## Crystals of space group P4mm that contain nitrogen and their computed density and lattice parameter a

We computed density and lattice parameter a with r2SCAN in VASP 6.6.1 for 9 crystals of space group P4mm that contain nitrogen, and the table gives the results. The mean atomic mass in the table is not a calculated result: it follows directly from the chemical formula.

```
crystal,mean atomic mass (u),density (g/cm³),a (Å)
BaTaNO2,72.9,8.467,4.06
SrTaNO2,62.9,7.713,3.98
BaNbNO2,55.2,6.271,4.05
Nb3Mo3CN5,54.1,8.457,3.05
CaTaNO2,53.4,6.606,3.85
YScIn2N4,52.4,6.733,3.34
Y2ScGaN4,43.6,5.628,3.36
Sc2GaInN4,41.3,6.037,3.20
Y2ScAlN4,38.2,5.023,3.33
```

The lattice parameter a and the mean atomic mass move in the same direction for most of these crystals, with a larger lattice parameter a generally meaning a higher mean atomic mass. Look at Y2ScGaN4 and Nb3Mo3CN5 to see that the rule is not strict: Y2ScGaN4 has a larger lattice parameter a (3.36 Å against 3.05 Å), but a lower mean atomic mass (43.6 u against 54.1 u). Look at CaTaNO2 3.85 Å, SrTaNO2 3.98 Å, BaTaNO2 4.06 Å: a single element moves down its group, and the lattice parameter a goes up every time. At one end of the lattice parameter a range we find BaTaNO2 with 4.06 Å, and at the other end Nb3Mo3CN5 with 3.05 Å. Although YScIn2N4 and Y2ScAlN4 share nearly the same lattice parameter a, 3.34 Å and 3.33 Å, their mean atomic masses of 52.4 u and 38.2 u are clearly different.